This table covers 13 crystals of space group Cmc2_1. For each, it gives the formation energy, volume per atom, density and effective electron mass, calculated with PBE in the unnamed plane-wave code.

| crystal | formation energy (eV/atom) | volume per atom (Å³) | density (g/cm³) | electron mass (mₑ) |
|---|---|---|---|---|
| Sc3BN4 | -1.32 | 11.589 | 3.61 | 0.727 |
| Ti2N2O | -1.83 | 16.662 | 2.79 | 0.941 |
| Ti2SN2 | -1.24 | 18.538 | 2.79 | 0.959 |
| ScIn2N3 | -0.46 | 15.519 | 5.65 | 0.231 |
| Sr2YInTe5 | -1.25 | 34.902 | 5.38 | 0.202 |
| TaVO4 | -2.42 | 12.154 | 6.74 | 1.537 |
| Li2GeO3 | -1.97 | 11.008 | 3.38 | 0.533 |
| Al3BN4 | -1.13 | 9.348 | 3.28 | 0.573 |
| NbAlO4 | -2.62 | 12.309 | 4.13 | 2.523 |
| Cu2SiO3 | -1.44 | 12.607 | 4.46 | 0.733 |
| B3P2N | -0.39 | 9.616 | 3.12 | 0.372 |
| ScTaO4 | -3.06 | 13.059 | 6.14 | 2.285 |
| SrMgCl4 | -2.15 | 26.062 | 2.69 | 0.392 |

For effective electron mass, NbAlO4 stands at the top with 2.523 mₑ. Sr2YInTe5 stands at the bottom with 0.202 mₑ. Crystals with a higher formation energy tend to have a smaller effective electron mass. Ti2SN2 and SrMgCl4 go against this trend. The formation energy of Ti2SN2 is higher (-1.24 eV/atom against -2.15 eV/atom). Yet its effective electron mass is larger: 0.959 mₑ against 0.392 mₑ. For the 6 crystals that contain oxygen, the effective electron mass averages 1.425 mₑ. The remaining crystals average 0.494 mₑ.